Surface energy and mean nearest-neighbour distance for a set of films that contain silicon

Listed are 11 films that contain silicon together with their surface energy and mean nearest-neighbour distance. The numbers come from calculations with MACE-MPA-0, run in MACE.

```
crystal,crystal structure,film,surface energy (J/m²),mean nearest-neighbour distance (Å)
Ta2Si(101),I4/mcm,7.7 Å,2.53,2.5900
PtIrSiGe(100),Pmn2_1,3.6 Å,1.00,2.4109
ZrSiO4(001),I4_1/a,7.8 Å,0.82,1.7474
MoSiC2(11-20),P6_3mc,6.1 Å,2.10,1.8772
Ni2Si(111),antifluorite,6.1 Å,1.40,2.2552
HfMoSi(010),Pnma,6.9 Å,2.55,2.5827
HfCo2Si2(100),I4/mmm,3.7 Å,2.35,2.3436
SiGe2C(010),Cm,4.7 Å,0.70,1.9885
HfSiO4(110),I4_1/amd,4.7 Å,1.23,1.7369
Ti2PdPtSi2(100),Pmn2_1,7.6 Å,2.12,2.4703
CdSiN2(11-20),R3m,9.5 Å,0.32,1.8411
```

Looking down the table, you will see that a higher surface energy mostly comes with a larger mean nearest-neighbour distance, although not in every case. PtIrSiGe(100) runs against this trend. Its mean nearest-neighbour distance is larger than that of MoSiC2(11-20) (2.4109 Å against 1.8772 Å), yet its surface energy is lower (1.00 J/m² against 2.10 J/m²).